The elastic constant C13, elastic constant C44 and shear modulus given here for 9 crystals that contain tungsten are calculated values, obtained with PET-OMat-S+D3(BJ) in UPET.

| crystal | structure | C13 (GPa) | C44 (GPa) | shear modulus (GPa) |
|---|---|---|---|---|
| V2WMoO10 | P-4 | 5.5 | 29.2 | 33.9 |
| WMoO4 | P-6m2 | 7.8 | 9.2 | 62.2 |
| WMo3S8 | P-6m2 | 11.0 | 12.9 | 36.8 |
| WS2 | P6_3/mmc | 12.9 | 13.3 | 39.4 |
| WMo3Se2S6 | P-6m2 | 14.1 | 15.2 | 37.6 |
| WMoTe2S2 | P-6m2 | 16.8 | 21.1 | 38.9 |
| Li2TiWO6 | R3 | 79.6 | 76.2 | 79.7 |
| Li2ZrWO6 | R3 | 84.6 | 83.2 | 77.4 |
| Li2WSnO6 | R3 | 94.3 | 88.8 | 84.0 |

Among the crystals listed, Li2WSnO6 has the highest elastic constant C13, at 94.3 GPa, and V2WMoO10 the lowest, at 5.5 GPa. Crystals with a higher shear modulus tend to have a higher elastic constant C13 as well. An exception is formed by WMoO4 and WMo3Se2S6: WMoO4 has the higher shear modulus (62.2 GPa against 37.6 GPa), yet its elastic constant C13 is lower (7.8 GPa against 14.1 GPa). The mean elastic constant C13 is 86.2 GPa among the 3 crystals that contain lithium and 11.3 GPa among the others.

Whether each of these crystals can actually be made is not established by such calculations. Some of them are known only on paper.